For 6 crystals that contain titanium I have put together the band gap and effective hole mass below. None of these numbers are measured. They come from LDA+U calculations run in Quantum ESPRESSO. For the crystal structures, a relaxation with another method, PBEsol, was done first.

```
crystal     structure  band gap (eV)  hole mass (mₑ)
ZrTiSn2O6      P4/mmm            1.5             0.3
ZrTiPb2O6      P4/mmm            2.0             0.4
BaTi2SnO6        Pmm2            1.6             0.6
TiSnPb2O6        P4mm            2.0             0.7
BaSrZrTiO6       Pmm2            2.4             1.3
TiSi2O6            C2            4.5             2.7
```

The band gap ranges from 1.5 eV for ZrTiSn2O6 up to 4.5 eV for TiSi2O6. On the whole, the effective hole mass goes up with the band gap: where the band gap is larger, the effective hole mass is mostly larger too. The tendency does not hold for ZrTiPb2O6 and BaTi2SnO6. Although ZrTiPb2O6 has a larger band gap (2.0 eV against 1.6 eV), its effective hole mass (0.4 mₑ) is smaller than that of BaTi2SnO6 (0.6 mₑ).